Listed below are 9 crystals of space group P4/nmm that contain fluorine with their lattice parameter c, band gap and volume per atom, all calculated in SIESTA 5.4.2 with vdW-DF-cx.

```
crystal    c (Å)  band gap (eV)  volume per atom (Å³)
SrCaF4   11.3307            7.0                  14.9
BaSrF4   12.0624            6.7                  17.9
SrMgF4   11.1151            6.0                  13.3
SrCdF4   11.2561            3.8                  14.7
BaMgAsF   9.5145            1.7                  23.1
PbIF      8.6326            1.6                  26.1
BaCdAsF   9.4169            1.0                  22.9
BaZnAsF   9.3827            0.4                  21.0
BaHgAsF   9.0146            0.0                  22.4
```

Where the volume per atom is larger, the lattice parameter c is usually smaller. BaSrF4 runs against this: its volume per atom is larger than that of SrMgF4 (17.9 Å³ against 13.3 Å³), yet its lattice parameter c is larger (12.0624 Å against 11.1151 Å). A further exception: BaMgAsF has a larger volume per atom than BaZnAsF (23.1 Å³ against 21.0 Å³), while the lattice parameter c of BaMgAsF (9.5145 Å) is larger than that of BaZnAsF (9.3827 Å). PbIF has the largest volume per atom in the table (26.1 Å³). The smallest belongs to SrMgF4 (13.3 Å³). The series BaZnAsF 21.0 Å³, BaCdAsF 22.9 Å³, BaHgAsF 22.4 Å³ changes a single element down its group, and the volume per atom changes direction along the way.